**Calculated work function, band gap and mean nearest-neighbour distance of films with (11-20) faces**

For 9 films with (11-20) faces, the work function, band gap and mean nearest-neighbour distance below were calculated with PBEsol in VASP 6.6.1.

| crystal | crystal structure | film | work function (eV) | band gap (eV) | mean nearest-neighbour distance (Å) |
|---|---|---|---|---|---|
| CoPtSeO(11-20) | R3m | 4.6 Å | 5.1 | 0.0 | 1.995 |
| HfWN2(11-20) | P-6m2 | 5.8 Å | 4.2 | 0.0 | 2.081 |
| CdGeP2(11-20) | R3m | 6.0 Å | 5.2 | 0.0 | 2.334 |
| MgCu3(11-20) | R-3m | 8.1 Å | 3.7 | 0.0 | 2.477 |
| IrRu(11-20) | R-3m | 4.0 Å | 4.8 | 0.0 | 2.513 |
| Ga3Sb2As(11-20) | P3m1 | 6.3 Å | 4.7 | 0.0 | 2.549 |
| AlAg(11-20) | R-3m | 5.8 Å | 4.0 | 0.0 | 2.634 |
| Y3Si2I(11-20) | P-3m1 | 6.2 Å | 3.5 | 0.0 | 2.839 |
| HfTa(11-20) | R-3m | 7.6 Å | 3.5 | 0.0 | 2.867 |

Of these, HfTa(11-20) has the largest mean nearest-neighbour distance (2.867 Å) and CoPtSeO(11-20) the smallest mean nearest-neighbour distance (1.995 Å). As a tendency, the work function is smaller where the mean nearest-neighbour distance is larger. The tendency does not hold for IrRu(11-20) against HfWN2(11-20). With a mean nearest-neighbour distance of 2.513 Å against 2.081 Å, IrRu(11-20) still has a work function of 4.8 eV, which is larger than the 4.2 eV of HfWN2(11-20).